Mean nearest-neighbour distance, bulk modulus and minimum optical phonon frequency calculated for crystals of four elements

For this part of the report, 14 crystals of four elements were calculated with MACE-MPA-0+D3(BJ) in MACE, and their mean nearest-neighbour distance, bulk modulus and minimum optical phonon frequency are given in the table.

| crystal | structure | mean nearest-neighbour distance (Å) | bulk modulus (GPa) | min. optical phonon at Γ (cm⁻¹) |
|---|---|---|---|---|
| Al4Ga4PN7 | Cm | 1.9312 | 145 | 91.89 |
| LaScAl2O6 | P-3m1 | 1.9338 | 158 | 107.18 |
| ScAlIn2O6 | R3 | 1.9923 | 176 | 137.15 |
| Lu2GaBiO6 | P-6m2 | 2.1008 | 155 | -177.14 |
| BeCd3Se2S2 | Cmm2 | 2.3178 | 59 | 40.86 |
| AlGaIn2S6 | P-6m2 | 2.4260 | 91 | -76.69 |
| Ga8Te3Se3S2 | P3m1 | 2.4708 | 33 | 14.90 |
| Zr2TiSe3S3 | P3m1 | 2.5548 | 41 | 18.49 |
| Cd3Hg2SeS4 | R3m | 2.5571 | 54 | 16.51 |
| CdHgSeS | P3m1 | 2.5921 | 49 | 26.04 |
| In6Te2Se3S | Cm | 2.6610 | 23 | 37.26 |
| Cs2Pt3Se2S2 | Fmm2 | 2.6653 | 24 | 40.42 |
| BiSbTeSe2 | C2/m | 2.8841 | 35 | 42.27 |
| AgBiAsI | R3m | 2.8872 | 39 | 43.04 |

- When the crystals were compared, those with a higher bulk modulus mostly had a smaller mean nearest-neighbour distance.
- CdHgSeS and Ga8Te3Se3S2 went against this. With 49 GPa, CdHgSeS had a higher bulk modulus than Ga8Te3Se3S2, which had 33 GPa. Even so, the mean nearest-neighbour distance of CdHgSeS, 2.5921 Å, was larger than that of Ga8Te3Se3S2, 2.4708 Å.
- Of all the crystals in the table, ScAlIn2O6 had the highest bulk modulus (176 GPa), and In6Te2Se3S had the lowest bulk modulus (23 GPa).

In the table of phonon frequencies, a negative value stood for an imaginary frequency, which meant that the structure was not stable in this form. The calculations did not establish whether all of the crystals can be synthesised, and some of them are known only on paper.